Computed values of lattice parameter a and density of states near the Fermi level across crystals with the cubic Laves structure

For 7 crystals with the cubic Laves structure, the lattice parameter a and density of states near the Fermi level were calculated with PW91 using VASP. The results are collected in the following table. The column for mean atomic mass is computed from the formula of each crystal and is independent of the method used.

| crystal | a (Å) | mean atomic mass (u) | DOS within 0.2 eV of the Fermi level (states/eV per atom) |
|---|---|---|---|
| MgCu2 | 7.0459 | 50 | 0.4 |
| MgRu2 | 7.2770 | 75 | 1.3 |
| HfZn2 | 7.3468 | 103 | 1.2 |
| HfMo2 | 7.5770 | 123 | 0.5 |
| HfW2 | 7.6261 | 182 | 0.4 |
| MgAu2 | 7.8101 | 139 | 0.4 |
| Li2Mg | 7.8281 | 13 | 0.5 |

At the two ends of the range in lattice parameter a are MgCu2, with 7.0459 Å, and Li2Mg, with 7.8281 Å. No clear relation between the lattice parameter a and the density of states near the Fermi level can be seen in this table.